# Computed band gaps for crystals that contain chlorine

I calculated the band gaps of 8 crystals that contain chlorine with LDA, running VASP 6.6.1, and set out the values in the table below. The atomic positions and cell shapes are those obtained by an earlier relaxation with PBEsol. The mean atomic mass in the table is not a result of the calculations. It follows directly from the chemical formula.

```
crystal,structure,mean atomic mass (u),band gap (eV)
KFeCl3,Pnma,40.3,0.0
LiAgCl2,R3m,46.4,2.1
CuCl,zinc blende,49.5,0.5
CuCl,I4_1/amd,49.5,1.5
TlBiCl4,Cmmm,92.5,1.4
Cs5Br4Cl,I4/m,102.0,4.1
AuCl,I4_1/amd,116.2,1.4
HgCl,I4_1/amd,118.0,0.0
```

I have looked for a pattern linking band gap and mean atomic mass in these data and found none that is clear.